# Comparing mean nearest-neighbour distance, formation energy and density in crystals that contain tantalum

Each row of the table is one of 18 crystals that contain tantalum, and the columns give the mean nearest-neighbour distance, formation energy and density. These numbers were not measured but calculated, with PBEsol in Quantum ESPRESSO 7.5.

| crystal | structure | mean nearest-neighbour distance (Å) | formation energy (eV/atom) | density (g/cm³) |
|---|---|---|---|---|
| HfTa3 | Cmmm | 2.819 | 0.09 | 16.23 |
| Ta6CN2 | C2/m | 2.159 | -0.87 | 15.59 |
| TiTaW2 | P4/mmm | 2.751 | -0.01 | 15.45 |
| TaW2C3 | P-6m2 | 2.194 | -0.25 | 15.26 |
| Ta5Mo3 | R32 | 2.639 | 0.02 | 14.49 |
| Ta2Mo5 | I4/mmm | 2.724 | -0.15 | 12.58 |
| TiTaMo2 | Cmm2 | 2.682 | -0.04 | 10.92 |
| TaP | P-62m | 2.416 | -0.38 | 10.05 |
| YTaO4 | P-4m2 | 2.091 | -3.16 | 8.26 |
| SrTaO3 | I4/mcm | 2.151 | -2.97 | 8.13 |
| Ba2YTaO6 | P4/mmm | 2.206 | -3.22 | 7.12 |
| TaNbSe8 | P422 | 2.559 | -0.57 | 6.83 |
| TaNbO5 | Pm | 1.918 | -2.80 | 6.13 |
| TaVO5 | P2/m | 1.816 | -2.53 | 6.11 |
| Cs2TaNbO6 | Pmm2 | 2.100 | -2.59 | 6.00 |
| TaPO5 | P4/nmm | 1.613 | -2.65 | 5.86 |
| TaNbV2O8 | C222 | 1.971 | -2.58 | 5.82 |
| Ti2TaNbSi8 | Amm2 | 2.501 | -0.55 | 5.77 |

The mean nearest-neighbour distance spans a range from 1.613 Å for TaPO5 up to 2.819 Å for HfTa3. These are the smallest and largest values in the table. There is a tendency in the table: where the mean nearest-neighbour distance is larger, the formation energy is usually higher as well. It is a tendency, not a strict law, so some crystals may not follow it. One exception is given by Ba2YTaO6 and TaVO5, with values of mean nearest-neighbour distance of 2.206 Å and 1.816 Å and values of formation energy of -3.22 eV/atom and -2.53 eV/atom. Here the crystal with the larger mean nearest-neighbour distance, Ba2YTaO6, has the lower formation energy. For Ta6CN2 the mean nearest-neighbour distance is 2.159 Å, and for SrTaO3 it is 2.151 Å, which is very close. The formation energy of the two is not close at all: -0.87 eV/atom compared with -2.97 eV/atom. One point to remember is that some of these crystals exist only on paper. Calculations of this kind do not show whether they can all be made.